Listed here are 7 crystals that contain iodine with their effective electron mass, effective hole mass and band gap, as calculated with PBE+D3(BJ) in CP2K. The structures used here had been relaxed beforehand with PBEsol, not with the method of the calculations themselves. The column of mean atomic mass needs no calculation, since the formula fixes it.

| crystal | mean atomic mass (u) | electron mass (mₑ) | hole mass (mₑ) | band gap (eV) |
|---|---|---|---|---|
| K4ICl3 (Pm-3m) | 48.71 | 0.42 | 1.27 | 4.660 |
| K2ICl (P4/mmm) | 60.14 | 0.39 | 1.08 | 4.349 |
| K4I3Cl (Pm-3m) | 71.57 | 0.36 | 1.07 | 4.180 |
| Ag2HIO (Pnma) | 71.93 | 0.29 | 1.48 | 1.259 |
| KI (rock salt) | 83.00 | 0.33 | 1.01 | 4.009 |
| Rb2Ge2I3Br3 (Cm) | 93.66 | 0.11 | 0.05 | 0.490 |
| Cs2Ge2I3Br3 (Cm) | 103.15 | 0.11 | 0.06 | 0.514 |

A larger effective electron mass mostly goes with a larger band gap in this table.